Table of elastic constant C44, volume per atom, minimum optical phonon frequency and elastic constant C13 for crystals that contain bismuth

This entry covers 7 crystals that contain bismuth. Their elastic constant C44, volume per atom, minimum optical phonon frequency and elastic constant C13 come from PET-MAD-S 1.6 calculations run in UPET.

```
crystal              C44 (GPa)  volume per atom (Å³)  min. optical phonon at Γ (cm⁻¹)  C13 (GPa)
In5TlBi6 (P-4m2)            17                  30.8                             22.5      32.65
Cs2CuBiCl6 (P4/mmm)         12                  29.9                           −104.0      20.87
CuBiBr4 (R-3m)              12                  28.6                            −74.8      19.72
Ca3Ag3BiP2 (P-6)            37                  22.0                             62.2      35.01
AlWBi (I4mm)                90                  18.7                            117.4      69.82
Ti4AlBiC2 (P-6m2)           58                  15.0                             68.8      52.75
CuBiN2 (I-42d)              45                  14.5                             86.3     116.22
```

As a rule, the minimum optical phonon frequency and the elastic constant C44 go up together here, though not in every case. CuBiN2 and Ti4AlBiC2 go against this: CuBiN2 has a minimum optical phonon frequency of 86.3 cm⁻¹ and Ti4AlBiC2 one of 68.8 cm⁻¹, but the elastic constant C44 is 45 GPa for CuBiN2 and 58 GPa for Ti4AlBiC2, so that of CuBiN2 is lower.

The 3 crystals that contain copper have a mean minimum optical phonon frequency of −30.8 cm⁻¹, the others one of 67.7 cm⁻¹. AlWBi has the highest minimum optical phonon frequency in the table, at 117.4 cm⁻¹, and Cs2CuBiCl6 the lowest, at −104.0 cm⁻¹. If a phonon frequency below is negative, read it as imaginary. That is a sign the structure, in this form, is not stable. Not every crystal here has necessarily been made. Calculations like these cannot tell which ones can be, and some exist only on paper.